## Calculated formation energies of crystals that contain aluminium

What follows is a table of 10 crystals that contain aluminium together with their formation energies. The values are not measured but calculated, using r2SCAN as implemented in GPAW. Of the quantities in the table, only the mean atomic mass is not a calculated result, being given by the formula of each crystal.

```
crystal,structure,mean atomic mass (u),formation energy (eV/atom)
NbAl3,I4/mmm,43,-0.487
Al2RhRu,Pm,64,-0.979
Al2In4As3N3,P3m1,65,-0.183
Al3Cu4Ag3,P3m1,66,0.001
Al5Ga3Sb3As5,Cm,68,-0.416
Al2B3Sb5,Imm2,70,0.201
GaAlSb2,C222,85,0.072
Zr6AlSn,Pm-3,87,-0.336
Sr2AlInSn2,P6_3mc,92,-0.573
NbAlCoPt,Pmmm,93,-0.382
```

If one sets the formation energy against the mean atomic mass, no consistent pattern emerges for these crystals. Among these crystals the formation energy is highest for Al2B3Sb5, at 0.201 eV/atom, and lowest for Al2RhRu, at -0.979 eV/atom.

Although the mean atomic mass of Al2RhRu (64 u) is close to that of Al2In4As3N3 (65 u), the two are clearly apart in formation energy, with -0.979 eV/atom against -0.183 eV/atom. A mean formation energy of -0.048 eV/atom is found for the 3 crystals that contain antimony, and of -0.420 eV/atom for the rest.